## Calculated Fermi velocity, mean nearest-neighbour distance and density of states near the Fermi level of crystals of two elements

This table lists the Fermi velocity, mean nearest-neighbour distance and density of states near the Fermi level of 17 crystals of two elements, calculated with optB88-vdW in SIESTA.

```
crystal,structure,mean Fermi velocity (×10⁵ m/s),mean nearest-neighbour distance (Å),DOS within 0.2 eV of the Fermi level (states/eV per atom)
AuO2,R-3m,2.28,2.15,0.8
NbN,NiAs type,4.31,2.22,0.2
GaCo,CsCl type,2.61,2.50,0.7
TiSe2,R-3m,3.15,2.59,0.3
SrGe2,I4/mmm,4.74,2.61,0.5
ZrS,P4/nmm,4.86,2.63,0.7
AlPt,CsCl type,10.45,2.69,0.3
TiPd,Pmma,2.86,2.73,1.2
NiMo3,Cu3Au type,5.30,2.74,0.8
SiTe2,CdI2 type,4.68,2.78,0.5
HgPt3,Cu3Au type,3.77,2.88,1.0
Al3Ag,Cu3Au type,13.33,2.91,0.3
ZrAg,P4/nmm,4.96,2.92,0.6
In2Pd,I4/mmm,11.09,2.93,0.2
KS,P6_3/mmc,0.70,3.13,3.3
KS,rock salt,1.12,3.19,3.6
NaIn,Fd-3m,7.43,3.23,0.3
```

For this set, the Fermi velocity and the mean nearest-neighbour distance look largely unrelated.